We look at 8 crystals of the CsCl type. The table gives their minimum direct gap, volume per atom and density. The values were calculated in VASP 6.6.1 with r2SCAN. The mean atomic mass was worked out from the formula. It is not a result of the calculations.

| crystal | minimum direct gap (eV) | volume per atom (Å³) | mean atomic mass (u) | density (g/cm³) |
|---|---|---|---|---|
| TlI | 2.481 | 38.22 | 165.6 | 7.2 |
| InBr | 1.325 | 31.28 | 97.4 | 5.2 |
| KCl | 6.036 | 26.75 | 37.3 | 2.3 |
| CsF | 6.723 | 23.96 | 76.0 | 5.3 |
| TlCl | 2.509 | 28.20 | 119.9 | 7.1 |
| MgO | 4.591 | 8.96 | 20.2 | 3.7 |
| InCl | 1.463 | 27.59 | 75.1 | 4.5 |
| LiCl | 5.834 | 17.24 | 21.2 | 2.0 |

The volume per atom ranges from 8.96 Å³ for MgO to 38.22 Å³ for TlI. The mean atomic mass and the volume per atom mostly rise together. A crystal with a higher mean atomic mass usually has a larger volume per atom. The trend has exceptions. One is CsF. Its mean atomic mass is 76.0 u, above the 37.3 u of KCl. But its volume per atom, 23.96 Å³, is smaller than the 26.75 Å³ of KCl.